**Crystals of space group P3m1: formation energy and minimum optical phonon frequency**

For this report, the formation energy and minimum optical phonon frequency of 13 crystals of space group P3m1 were calculated with MACE-MPA-0 using MACE, and the results are collected in the following table.

| crystal | formation energy (eV/atom) | min. optical phonon at Γ (cm⁻¹) |
|---|---|---|
| TiPb2C3 | 1.123 | -441.4 |
| In2BAsP2 | 0.154 | 40.3 |
| Fe2NiIr | 0.068 | 31.9 |
| MnFe2NiGe2 | -0.152 | 93.4 |
| MgSiAs2 | -0.160 | 63.4 |
| In2SbAs | -0.169 | 41.0 |
| Cr3Mo3CN5 | -0.248 | -120.8 |
| AlGa4InAs6 | -0.339 | 31.5 |
| Pb2TeSe | -0.377 | 27.5 |
| Al2Ga3InN6 | -0.690 | 63.3 |
| Mg3HgSe2S2 | -1.017 | 29.2 |
| Ca8MgCdSe10 | -1.690 | 26.7 |
| La3ScO6 | -3.518 | -55.2 |

Comparing the formation energy with the minimum optical phonon frequency, no clear relation between the two can be seen for these crystals. Of all the crystals in the table, TiPb2C3 has the highest formation energy at 1.123 eV/atom, while La3ScO6 has the lowest formation energy at -3.518 eV/atom. Following the usual convention, imaginary phonon frequencies are listed in the table as negative values, and any such value shows that the structure is unstable in this form.